Table 1 lists the estimated Vickers hardness and Debye temperature of 9 crystals that contain arsenic, calculated at the SevenNet-l3i5 level with SevenNet 0.13.0.

```
crystal	estimated Vickers hardness (GPa)	elastic Debye temperature (K)
Al3BAs2P2 (Pmm2)	6.41	444.99
In2AsP (P-4m2)	4.02	252.63
In3As2P (I-4m2)	3.76	240.23
AlGa2InSbAs3 (Cm)	3.70	249.08
Al5InSb2As4 (C222)	3.68	271.98
Al5GaSb3As3 (Pm)	3.49	264.94
In2AsN (P-4m2)	3.10	220.79
In5SbAs3P (R3m)	3.08	211.02
Ga2In3Sb3As2 (R3m)	2.31	179.93
```

Of all entries, Al3BAs2P2 has the highest Debye temperature (444.99 K) and Ga2In3Sb3As2 the lowest (179.93 K). Crystals with a higher estimated Vickers hardness tend to have a higher Debye temperature as well. For In3As2P and Al5GaSb3As3, the trend does not hold: the estimated Vickers hardness is 3.76 GPa for In3As2P and 3.49 GPa for Al5GaSb3As3, whereas the Debye temperature is 240.23 K and 264.94 K, respectively, so the Debye temperature of In3As2P is lower. Of the crystals in the table, 4 contain aluminium. Their mean Debye temperature is 307.75 K, whereas that of the others is 220.92 K.